Computed elastic constant C12 and Debye temperature across crystals of two elements

The table below lists elastic constant C12 and Debye temperature for 14 crystals of two elements. All values were calculated with vdW-DF-cx in SIESTA 5.4.2.

```json
[
  {"crystal": "SnTe", "structure": "rock salt", "C12 (GPa)": -0.41, "elastic Debye temperature (K)": 212},
  {"crystal": "GeS2", "structure": "I-42d", "C12 (GPa)": 2.77, "elastic Debye temperature (K)": 267},
  {"crystal": "PbS", "structure": "rock salt", "C12 (GPa)": 12.23, "elastic Debye temperature (K)": 229},
  {"crystal": "NaF", "structure": "rock salt", "C12 (GPa)": 16.49, "elastic Debye temperature (K)": 467},
  {"crystal": "Mg2Ge", "structure": "antifluorite", "C12 (GPa)": 22.08, "elastic Debye temperature (K)": 443},
  {"crystal": "GeTe", "structure": "R3m", "C12 (GPa)": 22.33, "elastic Debye temperature (K)": 273},
  {"crystal": "CaAl2", "structure": "P6/mmm", "C12 (GPa)": 26.34, "elastic Debye temperature (K)": 497},
  {"crystal": "Mg2Si", "structure": "antifluorite", "C12 (GPa)": 27.28, "elastic Debye temperature (K)": 573},
  {"crystal": "MgS", "structure": "P6_3mc", "C12 (GPa)": 45.15, "elastic Debye temperature (K)": 349},
  {"crystal": "ZnS", "structure": "P6_3mc", "C12 (GPa)": 63.03, "elastic Debye temperature (K)": 302},
  {"crystal": "ScN", "structure": "rock salt", "C12 (GPa)": 97.88, "elastic Debye temperature (K)": 903},
  {"crystal": "Rh2P", "structure": "antifluorite", "C12 (GPa)": 116.65, "elastic Debye temperature (K)": 427},
  {"crystal": "GaN", "structure": "wurtzite", "C12 (GPa)": 125.75, "elastic Debye temperature (K)": 614},
  {"crystal": "AlCo", "structure": "CsCl type", "C12 (GPa)": 131.76, "elastic Debye temperature (K)": 620}
]
```

- As a general tendency, the Debye temperature is higher in crystals whose elastic constant C12 is higher.
- The trend does not hold for ZnS and NaF. Although ZnS has the higher elastic constant C12 (63.03 GPa versus 16.49 GPa), its Debye temperature of 302 K is lower than the 467 K of NaF.
- Another counterexample comes from Rh2P and Mg2Si. Although Rh2P shows the higher elastic constant C12 of the two, at 116.65 GPa against 27.28 GPa, its Debye temperature is lower, with 427 K for Rh2P and 573 K for Mg2Si.
- The 3 crystals that contain germanium have a mean elastic constant C12 of 15.73 GPa, compared with 60.20 GPa for the rest.